# Crystals of two elements: formation energy, density, density of states near the Fermi level and bulk modulus

Below are PBEsol results for 11 crystals of two elements. The calculations were run in the unnamed plane-wave code and give the formation energy, density, density of states near the Fermi level and bulk modulus of each crystal.

```
crystal	structure	formation energy (eV/atom)	density (g/cm³)	DOS within 0.2 eV of the Fermi level (states/eV per atom)	bulk modulus (GPa)
W4C3	Cmmm	0.011	16.52	0.38	379.6
Ta3Ge	Pm-3n	-0.198	15.26	1.08	204.2
Ni3Pt	Cu3Au type	-0.063	13.20	1.60	237.5
Cu2Ag3	P4/nmm	0.034	10.30	0.28	132.4
VMo3	Fm-3m	-0.103	9.57	0.53	263.2
FeCo8	I4/mmm	0.021	9.25	1.04	238.8
Cu2Sn	I4/mmm	0.064	8.94	0.26	111.8
LaLu	WC type	0.085	8.39	1.81	34.6
GeSn	NiAs type	0.143	6.69	0.51	52.7
YCu	CsCl type	-0.224	6.30	0.57	78.2
AlIn	P4/mmm	0.149	5.59	0.42	55.4
```

- The density generally increases with the bulk modulus. This holds for most, though not necessarily all, of the crystals.
- The trend does not hold for VMo3 and Ta3Ge. VMo3 has a higher bulk modulus than Ta3Ge (263.2 GPa and 204.2 GPa). Its density of 9.57 g/cm³ is still lower than the 15.26 g/cm³ of Ta3Ge.
- Of all crystals listed, W4C3 has the highest bulk modulus (379.6 GPa). LaLu has the lowest bulk modulus (34.6 GPa).